What follows is a table of 15 crystals that contain silicon, each given with its formation energy and mean nearest-neighbour distance. None of these figures was measured: they come from calculations with PBEsol, carried out in VASP.

| crystal | structure | formation energy (eV/atom) | mean nearest-neighbour distance (Å) |
|---|---|---|---|
| ZrTa7Si8 | Amm2 | −0.361 | 2.648 |
| ZrHf3Si4 | Cmc2_1 | −0.933 | 2.571 |
| PtW2Si3 | Cm | −0.204 | 2.541 |
| BaTaIr6Si4 | P6/mmm | −0.391 | 2.533 |
| Ti2TaVSi8 | C222 | −0.620 | 2.501 |
| TiIrSi | Pnma | −1.048 | 2.473 |
| Pd4Si3Ge | Cmc2_1 | −0.591 | 2.441 |
| PtSi | wurtzite | −0.360 | 2.321 |
| CoNiPtSi6 | P3m1 | −0.517 | 2.311 |
| Co3PtSi3Ge | Pm | −0.576 | 2.301 |
| HfVSiN | R3m | −0.939 | 2.206 |
| Si3Sn2C | Cm | 0.292 | 2.159 |
| Zr3SiO8 | P-4m2 | −3.065 | 1.988 |
| Si4SnC5 | P3m1 | 0.041 | 1.900 |
| Si2GeC3 | P3m1 | −0.048 | 1.896 |

Among these crystals, ZrTa7Si8 has the largest mean nearest-neighbour distance, at 2.648 Å, and Si2GeC3 the smallest, at 1.896 Å. In this table, the formation energy and the mean nearest-neighbour distance show no clear relation to each other.